### Calculated ionisation energy, minimum direct gap and electron affinity of films that contain fluorine

Here we look at 13 films that contain fluorine. Their ionisation energy, minimum direct gap and electron affinity, as listed below, are results of calculations with HSE06, performed in VASP. Before these calculations were made, the structures were relaxed with PBEsol.

```
crystal                crystal structure                              film  ionisation energy (eV)  minimum direct gap (eV)  electron affinity (eV)
Li4NF(001)                        I4_1/a                             7.4 Å                     3.0                     1.74                    1.39
Sr2Zn2BiAsF2(100)                      –            8 Å, Bi at the surface                     3.1                     0.73                    2.37
Sr2Zn2SbAsF2(100)                      –            8 Å, Sb at the surface                     3.6                     1.28                    2.46
K3Ca3Se2C3O7F3(11-20)                  –            8 Å, Se at the surface                     5.7                     3.73                    1.96
Mg3HF5(110)                            –            10 Å, H at the surface                     6.6                     6.17                    1.74
SiGe2F(001)                            –  10 Å, H-capped, F at the surface                     7.4                     1.40                    6.05
Sr2Cl3F(010)                           –            13 Å, F at the surface                     7.5                     6.31                    1.18
K2NaF3(110)                            –           11 Å, Na at the surface                     7.8                     6.49                    1.32
NaAsBrF5(001)                          –            8 Å, Br at the surface                     8.5                     4.51                    3.95
KLuF4(11-20)                        R-3m                             7.8 Å                     9.3                     8.29                    1.04
NaAsHF5(001)                           –             8 Å, H at the surface                     9.5                     7.67                    2.02
MgF2(110)                              –            10 Å, F at the surface                    10.4                     8.04                    2.35
NaAsF6(001)                            –             8 Å, F at the surface                    11.7                     7.72                    3.99
```

The ionisation energy ranges from 3.0 eV for Li4NF(001) to 11.7 eV for NaAsF6(001). When we compare minimum direct gap and ionisation energy, we find that the two tend to rise together: a larger minimum direct gap mostly goes with a higher ionisation energy.

Not every crystal fits this picture. For Li4NF(001) the minimum direct gap is 1.74 eV, which is larger than the 1.28 eV of Sr2Zn2SbAsF2(100), but for Sr2Zn2SbAsF2(100) the ionisation energy is 3.6 eV, and that of Li4NF(001), 3.0 eV, is lower. It is useful to divide the table into two groups. For the 3 crystals that contain strontium, the mean ionisation energy is 4.7 eV. For the other crystals it is 8.0 eV.